### Calculated electron affinity, minimum direct gap and ionisation energy of films with (110) faces that contain oxygen

The table below lists the electron affinity, minimum direct gap and ionisation energy of 13 films with (110) faces that contain oxygen, as calculated with HSE06@PBE in GPAW. The calculations use structures that had previously been relaxed with LDA.

```
crystal         crystal structure                     film  electron affinity (eV)  minimum direct gap (eV)  ionisation energy (eV)
MgZnO2(110)                P4/mmm                   10.5 Å                     2.6                    4.535                     5.8
Si6AsN5O3(110)                  –  14 Å, As at the surface                     4.4                    2.268                     6.0
MgCd3O4(110)                    –  14 Å, Mg at the surface                     4.8                    1.478                     6.2
MgO(110)                        –   8 Å, Mg at the surface                     2.3                    4.720                     6.8
CdO(110)                        –  14 Å, Cd at the surface                     5.8                    1.018                     6.8
ZrHfO4(110)                I4_1/a                    7.1 Å                     1.3                    5.615                     6.9
ZrO2(110)                I4_1/amd                    7.0 Å                     1.8                    5.295                     7.1
Si2N2O(110)                     –   14 Å, N at the surface                     2.4                    5.477                     7.7
Ta2O5(110)                   Cmmm                   11.0 Å                     3.4                    4.792                     7.7
In2Si2O7(110)                C2/m                   10.3 Å                     4.3                    4.578                     8.7
NbBO4(110)               I4_1/amd                    6.5 Å                     4.2                    4.963                     9.0
SiO2(110)                  rutile                   14.7 Å                     3.3                    5.934                     9.2
GaPO4(110)                 C222_1                    4.8 Å                     3.2                    6.483                     9.7
```

The ionisation energy ranges from 5.8 eV for MgZnO2(110) to 9.7 eV for GaPO4(110). As a rule, though not always, the crystals whose minimum direct gap is larger are also those whose ionisation energy is higher.

Compare ZrHfO4(110) with In2Si2O7(110). The minimum direct gap of ZrHfO4(110) is 5.615 eV, that of In2Si2O7(110) 4.578 eV, and yet the ionisation energy of ZrHfO4(110) (6.9 eV) is lower than that of In2Si2O7(110) (8.7 eV). With a minimum direct gap of 4.535 eV, MgZnO2(110) is very close to In2Si2O7(110), at 4.578 eV. The ionisation energy is another matter: 5.8 eV for MgZnO2(110), 8.7 eV for In2Si2O7(110).